Here we collect 16 crystals of space group I4/mmm that contain tungsten and their density of states near the Fermi level and density. Every value was calculated with PBEsol, using GPAW 26.7.0.

```
crystal,DOS within 0.2 eV of the Fermi level (states/eV per atom),density (g/cm³)
Al3W,0.7,7.348
TiAl2W,0.5,7.774
Ti3WC4,0.3,7.850
Al2W,0.8,8.686
Ti2W,1.7,9.646
Ni8W,1.2,11.075
TiW2N3,0.5,12.896
Ru8W,1.1,13.434
WMo2,0.6,13.469
Ru2W,1.6,14.659
CuRuW2,0.8,15.703
VW2,0.4,15.731
NbW2,0.4,15.735
W2Mo,0.5,16.479
Ta2W,0.9,17.822
TaW2,0.4,18.695
```

The highest density of states near the Fermi level in the table belongs to Ti2W (1.7 states/eV per atom), the lowest density of states near the Fermi level to Ti3WC4 (0.3 states/eV per atom). For these crystals, knowing the density of states near the Fermi level tells you little about the density. Crystals that contain ruthenium (3 of them) have a mean density of states near the Fermi level of 1.2 states/eV per atom, compared with 0.7 states/eV per atom for the others.